### Crystals that contain sulfur: band gap, density and mean nearest-neighbour distance

We calculated the band gap, density and mean nearest-neighbour distance of 10 crystals that contain sulfur with rVV10 in the unnamed code, and the table summarizes the results.

| crystal | structure | band gap (eV) | density (g/cm³) | mean nearest-neighbour distance (Å) |
|---|---|---|---|---|
| H4CSN2 | Pmc2_1 | 3.13 | 1.5 | 1.152 |
| Si3GeS8 | I-42m | 0.96 | 2.6 | 2.182 |
| ZnSnSeS | Pmc2_1 | 0.00 | 4.5 | 2.429 |
| WMoSeS3 | P3m1 | 0.45 | 6.5 | 2.462 |
| TaSeS | R3m | 0.00 | 7.5 | 2.544 |
| Ta2W2TeSe4S3 | P3m1 | 0.00 | 8.1 | 2.566 |
| Zr3TiSe4S4 | Cm | 0.24 | 4.4 | 2.580 |
| NbWTe2SeS | P3m1 | 0.00 | 7.4 | 2.633 |
| Zr3WSe6S2 | P3m1 | 0.00 | 5.7 | 2.653 |
| SnS | zinc blende | 0.00 | 3.6 | 2.824 |

Of all the crystals listed, SnS has the largest mean nearest-neighbour distance, at 2.824 Å. The smallest value belongs to H4CSN2, at 1.152 Å. Crystals with a larger band gap mostly have a smaller mean nearest-neighbour distance, though this is a tendency and not a strict rule. Compare Zr3TiSe4S4 with ZnSnSeS. Although Zr3TiSe4S4 has the larger band gap (0.24 eV versus 0.00 eV), its mean nearest-neighbour distance of 2.580 Å is larger than the 2.429 Å of ZnSnSeS.